The band gap and electron affinity in this table were calculated for 10 films that contain indium with PBE+D3(BJ). The calculations were run in GPAW 26.7.0. All structures used here had first been relaxed with PBE.

```
crystal           crystal structure                   film  band gap (eV)  electron affinity (eV)
Ga3In2P5(100)                  Imm2                  8.0 Å            1.4                    3.91
InSb(110)               zinc blende                  9.4 Å            0.7                    3.86
In2AsP(110)                   I-42d                  8.6 Å            1.0                    4.08
InP(110)                zinc blende                  6.3 Å            0.7                    4.51
InN(110)                zinc blende                  7.1 Å            0.6                    4.62
In2PN(11-20)                   P3m1                  7.8 Å            0.7                    4.61
In3As2P(11-20)                 P3m1                  4.3 Å            1.7                    3.42
GaIn2P3(100)                  I-4m2                  6.1 Å            0.5                    4.66
In4CdAs4S(11-20)                R3m                  8.7 Å            0.9                    4.17
In2SbP(110)                       –  9 Å, P at the surface            0.5                    4.26
```

- As a rule, though with some exceptions, the crystals with the larger band gaps have the smaller electron affinities.
- In2AsP(110) goes against this trend. Its band gap is larger than that of InSb(110), 1.0 eV against 0.7 eV. Yet its electron affinity is larger, 4.08 eV against 3.86 eV.
- The 3 crystals that contain arsenic have a mean band gap of 1.2 eV, and the others one of 0.7 eV.